## Crystals that contain boron, with calculated density and volume per atom

Calculated data: density and volume per atom of 8 crystals that contain boron. Method: PBE. Program: the unnamed code. Unlike the other columns, the mean atomic mass is derived from the formula.

\begin{tabular}{lrrrr}
\hline
crystal & structure & density (g/cm³) & volume per atom (Å³) & mean atomic mass (u) \\
\hline
In3B2H3 & P4/mmm & 5.0 & 15.43 & 46.14 \\
Li6AlB3 & Pm-3 & 1.0 & 17.29 & 10.11 \\
BP & rock salt & 3.4 & 10.08 & 20.89 \\
Ga3BAs4 & I-42m & 5.2 & 20.84 & 64.96 \\
LiBBr4 & P-6m2 & 2.6 & 35.51 & 56.23 \\
CaB2 & I4\_1/amd & 2.8 & 12.28 & 20.57 \\
HfB2 & P4\_2/nmc & 9.5 & 11.70 & 66.70 \\
B4C3 & P-43m & 2.3 & 8.17 & 11.32 \\
\hline
\end{tabular}

A higher mean atomic mass mostly goes with a higher density in this table. LiBBr4 goes against this: its mean atomic mass is higher than that of BP (56.23 u against 20.89 u), yet its density is lower (2.6 g/cm³ against 3.4 g/cm³). The volume per atom of LiBBr4 is 35.51 Å³, against 10.08 Å³ for BP. This is why LiBBr4 is the less dense of the two, despite its heavier atoms. HfB2 has the highest density in the table, 9.5 g/cm³. Li6AlB3 has the lowest density, 1.0 g/cm³.